## The elastic constant C13, volume per atom and longitudinal speed of sound of crystals that contain selenium

What follows is a set of 7 crystals that contain selenium, with the elastic constant C13, volume per atom and longitudinal speed of sound of each worked out by calculation with PET-MAD-S 1.6 in UPET.

```json
[
  {"crystal": "P3Se2S (P-3m1)", "C13 (GPa)": 73.84, "volume per atom (Å³)": 18.01, "longitudinal speed of sound (km/s)": 5.142},
  {"crystal": "AlGaAg2Se4 (I-4)", "C13 (GPa)": 45.89, "volume per atom (Å³)": 24.73, "longitudinal speed of sound (km/s)": 3.835},
  {"crystal": "Zn2BeSeS2 (P3m1)", "C13 (GPa)": 40.89, "volume per atom (Å³)": 18.85, "longitudinal speed of sound (km/s)": 5.506},
  {"crystal": "Ca2CdSe2F2 (P-4m2)", "C13 (GPa)": 39.46, "volume per atom (Å³)": 20.05, "longitudinal speed of sound (km/s)": 4.623},
  {"crystal": "Be2Cd2Te3Se (R3m)", "C13 (GPa)": 28.82, "volume per atom (Å³)": 27.04, "longitudinal speed of sound (km/s)": 3.799},
  {"crystal": "RbTe2Se6 (R-3m)", "C13 (GPa)": 15.74, "volume per atom (Å³)": 34.89, "longitudinal speed of sound (km/s)": 2.562},
  {"crystal": "SnPb2TeSe2 (I4/mmm)", "C13 (GPa)": 12.28, "volume per atom (Å³)": 30.57, "longitudinal speed of sound (km/s)": 2.880}
]
```

As a loose trend, the volume per atom is smaller in those crystals whose longitudinal speed of sound is higher. The trend is not without exceptions. The longitudinal speed of sound of Zn2BeSeS2 is higher than that of P3Se2S, 5.506 km/s compared with 5.142 km/s, but the volume per atom of Zn2BeSeS2 is larger: 18.85 Å³ against 18.01 Å³. A mean longitudinal speed of sound of 3.080 km/s for the 3 crystals that contain tellurium compares with 4.777 km/s for all the others.